This section reports formation energy and volume per atom of 8 crystals that contain nickel, computed with PBE in SIESTA 5.4.2.

| crystal | structure | formation energy (eV/atom) | volume per atom (Å³) |
|---|---|---|---|
| NiPdSiGe | Pmc2_1 | -0.3866 | 14.576 |
| NiIrSiGe | Pm | -0.4225 | 14.247 |
| MnNi2Sn | Heusler | -0.1471 | 13.920 |
| Ni3S4 | Fd-3m | -0.4690 | 15.007 |
| CoNiPdRuSi8 | Cm | -0.3055 | 14.536 |
| LiNi6P4 | P-6m2 | -0.5352 | 11.963 |
| NiRuSi4 | P4/nmm | -0.2991 | 14.446 |
| NiPd2IrGe2 | P-4m2 | -0.3366 | 15.030 |

At the upper end of the formation energy range is MnNi2Sn with -0.1471 eV/atom. At the lower end is LiNi6P4 with -0.5352 eV/atom. No clear relation between the volume per atom and the formation energy is apparent in this table.